Calculations with PET-OMat-S in UPET 0.3.1 give the density and volume per atom of the 12 crystals of space group C222 listed below. The mean atomic mass is not a calculated result. It follows directly from the formula.

```
crystal        mean atomic mass (u)  density (g/cm³)  volume per atom (Å³)
ZrHfSi2O8                     37.82              5.4                 11.60
Ti3MoN2                       44.59              5.9                 12.55
ZrHfGe2O8                     45.25              5.9                 12.72
ZrHf2TiO8                     52.01              6.3                 13.65
Ta2CrSi6                      64.71              7.8                 13.85
Zr3TiO8                       37.46              4.5                 13.87
Ti3TaSi8                      45.77              5.3                 14.29
Nb2MoSi6                      50.03              5.8                 14.36
Zr2Ni2IrRuSi4                 70.55              7.9                 14.74
ZrHf3Si4Ge4                   85.80              8.3                 17.20
WGe2O6                        47.23              3.8                 20.50
GaAlSb2                       85.06              5.9                 24.00
```

The largest volume per atom belongs to GaAlSb2 (24.00 Å³), the smallest volume per atom to ZrHfSi2O8 (11.60 Å³). The mean atomic mass and the volume per atom tend to rise together: a higher mean atomic mass usually comes with a larger volume per atom. ZrHfGe2O8 and Zr3TiO8 go against the tendency. With 45.25 u against 37.46 u, the mean atomic mass of ZrHfGe2O8 is higher, while its volume per atom, 12.72 Å³, is smaller than that of Zr3TiO8, 13.87 Å³. With almost equal mean atomic masses (85.80 u and 85.06 u), ZrHf3Si4Ge4 and GaAlSb2 still differ clearly in volume per atom, at 17.20 Å³ and 24.00 Å³.